Data on point defects in crystals that contain sulfur: defect formation energy, maximum shift of a host atom and outward shift of the neighbours

Listed here are 10 point defects in crystals that contain sulfur together with their defect formation energy, maximum shift of a host atom and outward shift of the neighbours, which were computed with PBEsol using GPAW 26.7.0.

```
crystal	crystal structure	defect	defect formation energy (eV)	max. shift of a host atom (Å)	mean outward shift of neighbours (Å)
Mo4Se7S	–	Mo vacancy (next to 6 Se), sheet, cell of 35 atoms	6.3	0.12	-0.1
MgZnS2	P-4m2	Zn vacancy, +1.5% biaxial strain in the (001) plane, cell of 31 atoms	4.7	0.10	0.1
Zn2SeS	P-4m2	Zn vacancy, cell of 31 atoms	3.5	0.21	-0.1
TiS2	Fd-3m	Ti vacancy, cell of 23 atoms	3.3	0.43	0.0
NbWS4	–	S vacancy (next to 1 Nb and 2 W), sheet, cell of 35 atoms	3.0	0.46	0.2
FeS2	Pnnm	S vacancy, cell of 23 atoms	2.4	0.20	0.0
LiHS	Pmc2_1	S vacancy (site 1 of 2), cell of 23 atoms	2.3	1.53	-1.5
CdHgTeS	R3m	Hg vacancy, cell of 27 atoms	1.9	0.32	-0.1
CdCu2SnS4	I-42m	Cu vacancy, cell of 31 atoms	0.8	0.09	-0.1
Ge2SeS	Cm	S-on-Se antisite, cell of 36 atoms	-0.1	0.10	0.0
```

The maximum shift of a host atom ranges from 0.09 Å for the Cu vacancy in CdCu2SnS4 up to 1.53 Å for the S vacancy in LiHS. No evident connection between the maximum shift of a host atom and the outward shift of the neighbours emerges from these data.